### Computed defect formation energy and density of states near the Fermi level across point defects in crystals that contain molybdenum

For 10 point defects in crystals that contain molybdenum, the defect formation energy and density of states near the Fermi level were calculated in GPAW at the PBEsol level and are listed below.

| crystal | crystal structure | defect | defect formation energy (eV) | DOS within 0.4 eV of the Fermi level (states/eV per atom) |
|---|---|---|---|---|
| Ti2Mo2C3 | R3m | Ti vacancy (site 2 of 2), cell of 27 atoms | 3.85 | 0.49 |
| WMoSi2Ge2 | P4mm | Mo vacancy, cell of 23 atoms | 3.31 | 0.23 |
| RhMo | R-3m | Rh vacancy, −1% biaxial strain in the (0001) plane, cell of 31 atoms | 3.02 | 1.00 |
| TaMoN2 | P-3m1 | N vacancy, cell of 35 atoms | 2.86 | 0.39 |
| PtIrMo6 | Pm-3 | Mo vacancy, cell of 31 atoms | 2.44 | 1.04 |
| Al12Mo | Im-3 | Mo-on-Al antisite, cell of 26 atoms | 2.14 | 0.40 |
| MoP | NiAs type | Mo vacancy, +1% biaxial strain in the (0001) plane, cell of 35 atoms | 0.51 | 0.43 |
| HfCo4Mo | F-43m | Co-on-Mo antisite, cell of 24 atoms | 0.11 | 1.55 |
| MoN | P6_3/mmc | Mo vacancy (site 2 of 2), cell of 31 atoms | −0.80 | 0.41 |
| Nb2MoN3 | P-6m2 | Nb-on-Mo antisite, cell of 24 atoms | −2.13 | 0.24 |

At the top of the density of states near the Fermi level range sits the Co-on-Mo antisite in HfCo4Mo with 1.55 states/eV per atom. At the bottom is the Mo vacancy in WMoSi2Ge2 with 0.23 states/eV per atom. Defect formation energy and density of states near the Fermi level do not appear to be related in any clear way here. Mean density of states near the Fermi level: 0.35 states/eV per atom for the 3 crystals that contain nitrogen, 0.73 states/eV per atom for all others.